For 6 crystals of space group P6_3mc, electronic permittivity, static permittivity and density were calculated with r2SCAN+D3(BJ)-ATM using the unnamed code. The results are given below.

| crystal | electronic relative permittivity | static relative permittivity | density (g/cm³) |
|---|---|---|---|
| CaGaAsO | 6.88 | 13 | 4.47 |
| CaInAsO | 7.02 | 15 | 4.86 |
| AlS | 5.32 | 7 | 2.24 |
| WTeSe | 13.15 | 14 | 9.34 |
| MgS | 3.76 | 6 | 2.09 |
| CaAlAsO | 5.79 | 11 | 3.58 |

The largest value of density is found for WTeSe, the smallest for MgS. The two values are 9.34 g/cm³ and 2.09 g/cm³. The order by density and the order by electronic permittivity coincide for all entries. In the series CaAlAsO 3.58 g/cm³, CaGaAsO 4.47 g/cm³, CaInAsO 4.86 g/cm³, one element is replaced by the next one down its group at each step, and the density rises at every step.